## Density and band gap across crystals that contain zirconium

Let's start with the table. It has 9 crystals that contain zirconium, and the density and band gap for each come from calculations with GFN1-xTB in tblite.

| crystal | structure | density (g/cm³) | band gap (eV) |
|---|---|---|---|
| ZrSi4Ge2C3 | P3m1 | 4.063 | 0.00 |
| ZrMo2S6 | Cm | 4.648 | 0.00 |
| ZrSe2 | Pa-3 | 5.900 | 0.17 |
| ZrMoS5 | I4mm | 2.419 | 0.23 |
| ZrTi3S8 | C222 | 3.311 | 0.43 |
| ZrSeS | Cm | 4.421 | 0.52 |
| Zr3HfSe8 | I-42m | 6.191 | 0.53 |
| ZrHfSi4N8 | Pm | 4.543 | 1.45 |
| ZrSi4GeN8 | P1 | 4.116 | 2.03 |

The density spans from 2.419 g/cm³ for ZrMoS5 up to 6.191 g/cm³ for Zr3HfSe8. Band gap and density don't seem to be connected in any clear way for these crystals.